Computed work function and density of states near the Fermi level of films that contain copper

Below are the work function and density of states near the Fermi level of 6 films that contain copper. These were computed, not measured. We used PBE+D3(BJ) as run in CP2K. A prior relaxation with PBE supplied the crystal structures.

| crystal | crystal structure | film | work function (eV) | DOS within 0.2 eV of the Fermi level (states/eV per atom) |
|---|---|---|---|---|
| CuO(101) | P4_2/mmc | 5.1 Å | 5.5 | 0.64 |
| CuSe2(010) | Pnnm | 12.5 Å | 5.1 | 0.53 |
| Cu3AuSn4(10-10) | P-3m1 | 3.7 Å | 4.4 | 0.52 |
| In4CuAg(100) | I422 | 6.9 Å | 4.0 | 0.44 |
| LaAl3Cu(100) | I4mm | 6.5 Å | 3.8 | 0.62 |
| BaCu(10-10) | P6_3/mmc | 7.7 Å | 2.6 | 0.78 |

Of all the crystals, CuO(101) reached the largest work function: 5.5 eV. BaCu(10-10) had the smallest work function: 2.6 eV. Knowing the work function did not help to predict the density of states near the Fermi level here. The two were not clearly related.